Table of volume per atom and density for crystals that contain lead

12 crystals that contain lead listed. Their volume per atom and density were calculated with r2SCAN+SOC, run in the unnamed plane-wave code. The mean atomic mass column comes from the formula, not from the calculations.

```
crystal	structure	mean atomic mass (u)	volume per atom (Å³)	density (g/cm³)
PbS	zinc blende	120	35.86	5.54
HgPb5S6	P-6m2	119	31.13	6.35
InRu2Pb3	Fmmm	156	23.26	11.17
In3Ru2Pb	Pmna	126	21.60	9.66
SnPbSe2	R-3m	121	28.21	7.12
SnPbSe2	P4/mmm	121	28.32	7.09
Zr2Pb2P3Cl3	P-6m2	80	22.98	5.75
PbCl2	Pnma	93	26.81	5.74
HfTiPb2O6	I4mm	74	13.39	9.14
In3Ru2Pb	Pmmm	126	21.59	9.66
Au4GePb	I-4m2	178	20.45	14.45
In3Ru2Pb	Fmmm	126	21.56	9.68
```

The density of Au4GePb is the highest here, 14.45 g/cm³. That of PbS is the lowest, 5.54 g/cm³. Trend: higher density, higher mean atomic mass. It holds for most rows, not all. HfTiPb2O6 is an exception with respect to PbS. Its density is higher (9.14 g/cm³ against 5.54 g/cm³), but its mean atomic mass is lower (74 u against 120 u). Density of PbS is lower than that of HfTiPb2O6. This is despite its heavier atoms. The reason is the volume per atom: 35.86 Å³ for PbS, 13.39 Å³ for HfTiPb2O6. Density is mean atomic mass divided by that volume. The 4 crystals that contain indium average 10.04 g/cm³ in density. The others average 7.65 g/cm³.